**Computed shear modulus, elastic constant C12 and elastic constant C11 for elemental crystals**

Using VASP, r2SCAN+D4 calculations were carried out for 8 elemental crystals. The table holds their calculated shear modulus, elastic constant C12 and elastic constant C11.

```
crystal     shear modulus (GPa)  C12 (GPa)  C11 (GPa)
Al (fcc)                     48       68.4      152.0
As (Pm-3m)                   46       36.2      190.1
Si (Pm-3m)                   32       61.1      199.5
Sb (Pm-3m)                   28       19.6      160.3
Bi (Pm-3m)                   21       11.4      136.4
Mg (fcc)                     16       35.3       47.8
Ca (fcc)                     10       17.0       24.2
Ba (bcc)                      6        6.4       13.1
```

Across the table, the elastic constant C12 ranged from 6.4 GPa for Ba to 68.4 GPa for Al. The elastic constant C12 mostly rose with the shear modulus across the table. An exception appeared between As and Si. The shear modulus was 46 GPa for As and 32 GPa for Si, but the elastic constant C12 was 36.2 GPa and 61.1 GPa, so the elastic constant C12 of As was lower.